The table below lists the maximum zone-centre phonon frequency without LO shift and band gap of 9 crystals of two elements, calculated with PBE+D3 in SIESTA.

```
crystal,structure,"max. phonon at Γ, no LO shift (cm⁻¹)",band gap (eV)
MgS,zinc blende,337.4,3.50
SrSe,rock salt,134.3,2.49
Ga2S3,Cc,389.1,1.73
ZnO,wurtzite,527.7,0.96
ZnTe,P6_222,206.4,0.70
HgTe,P3_221,171.6,0.24
InTe,P6_3/mmc,207.2,0.17
Sb2Te3,R-3m,167.6,0.00
InN,wurtzite,541.6,0.00
```

The maximum zone-centre phonon frequency without LO shift ranges from 134.3 cm⁻¹ for SrSe to 541.6 cm⁻¹ for InN. I don't see a clear connection between the maximum zone-centre phonon frequency without LO shift and the band gap in these results. The 4 crystals that contain tellurium have a mean maximum zone-centre phonon frequency without LO shift of 188.2 cm⁻¹, the others one of 386.0 cm⁻¹.